### Results for crystals that contain selenium, density, band gap and mean nearest-neighbour distance

The table below lists density, band gap and mean nearest-neighbour distance for 8 crystals that contain selenium, all calculated with r2SCAN0 in VASP 6.6.1.

| crystal | density (g/cm³) | band gap (eV) | mean nearest-neighbour distance (Å) |
|---|---|---|---|
| TlCu2BSe4 (I-4) | 6.56 | 1.91 | 2.24 |
| ZnAg2GeSe2S2 (Fmm2) | 5.21 | 2.04 | 2.36 |
| Cu2HgSiSe4 (I-42m) | 6.24 | 1.90 | 2.36 |
| Li2HgSiSe4 (I-42m) | 4.91 | 3.11 | 2.38 |
| Au2HgSiSe4 (I-42m) | 7.80 | 0.88 | 2.41 |
| GaAgSe2 (P-4m2) | 5.68 | 1.93 | 2.47 |
| Hg2SeS (P-4m2) | 7.81 | 0.86 | 2.59 |
| CdSe (wurtzite) | 5.58 | 2.55 | 2.64 |

CdSe has the largest mean nearest-neighbour distance here (2.64 Å), and TlCu2BSe4 the smallest (2.24 Å). There's no obvious connection between density and mean nearest-neighbour distance in these numbers.

Some of the crystals listed exist only on paper, and calculations of this kind do not settle whether all of them can be made.